### A computational survey of distance to the site's neighbours and change in volume per atom in point defects in crystals that contain boron

Using UPET 0.3.1 at the PET-OMat-S level, we have calculated the distance to the site's neighbours and change in volume per atom of 7 point defects in crystals that contain boron. The results are collected in the table below.

```
crystal  crystal structure                      defect  mean distance to neighbours (Å)  change in volume (%)
B2PN                 P-4m2                     12.5% S                           1.9160                  −0.1
CrB4                  Pnnm                     6.25% S                           2.0322                   4.9
BP             zinc blende  Se-doped, cell of 54 atoms                           2.0797                   0.6
B7P2N5                 R3m                    16.7% Te                           2.1257                   3.0
BAs            zinc blende                    6.25% Te                           2.2496                   1.8
Fe2B                I4/mcm                    12.5% Ga                           2.3220                   5.5
WB                I4_1/amd                       25% P                           2.4863                  13.4
```

In broad terms, the distance to the site's neighbours tends to be larger where the change in volume per atom is larger. One exception is CrB4 with 6.25% S relative to BAs with 6.25% Te. The change in volume per atom is 4.9 % for CrB4 with 6.25% S and 1.8 % for BAs with 6.25% Te, but the distance to the site's neighbours of CrB4 with 6.25% S, 2.0322 Å, is smaller than the 2.2496 Å of BAs with 6.25% Te. Among the 3 crystals that contain phosphorus, the mean change in volume per atom is 1.2 %. The remaining crystals have a mean of 6.4 %.